**Films with (11-20) faces: electron affinity, ionisation energy and surface energy**

Here you will find 10 films with (11-20) faces, each with its electron affinity, ionisation energy and surface energy as calculated in the unnamed code at the r2SCAN level.

```
crystal           crystal structure    film  electron affinity (eV)  ionisation energy (eV)  surface energy (J/m²)
Y3AlN4(11-20)                  R-3m   6.7 Å                   1.714                    3.05                   1.79
ZnMoN2(11-20)              P6_3/mmc   4.3 Å                   4.084                    4.36                   2.58
Li2SnN2(11-20)                P-3m1   8.1 Å                   3.496                    4.43                   1.61
CoAgO2(11-20)                  R-3m   8.5 Å                   4.184                    4.78                   1.67
Al4SbAsP2(11-20)                R3m   6.1 Å                   4.981                    5.34                   0.84
MgO(11-20)                 wurtzite   9.9 Å                   2.077                    5.87                   1.55
NaAlO2(11-20)                  R-3m   5.7 Å                   1.467                    5.92                   1.42
BN(11-20)                  wurtzite   5.1 Å                   2.269                    6.83                   2.29
TiO2(11-20)                  P6_222   6.7 Å                   4.003                    7.16                   0.61
RbSbF6(11-20)                   R-3  11.6 Å                   3.872                   10.16                   0.12
```

In general, where the ionisation energy is higher, the surface energy is lower, with some exceptions. BN(11-20) does not fit this tendency. Its ionisation energy is higher than that of Li2SnN2(11-20) (6.83 eV against 4.43 eV), yet its surface energy is higher (2.29 J/m² against 1.61 J/m²). The ionisation energy ranges from 3.05 eV for Y3AlN4(11-20) up to 10.16 eV for RbSbF6(11-20). Averaged over the 4 crystals that contain nitrogen, the ionisation energy is 4.67 eV. For the rest it is 6.54 eV.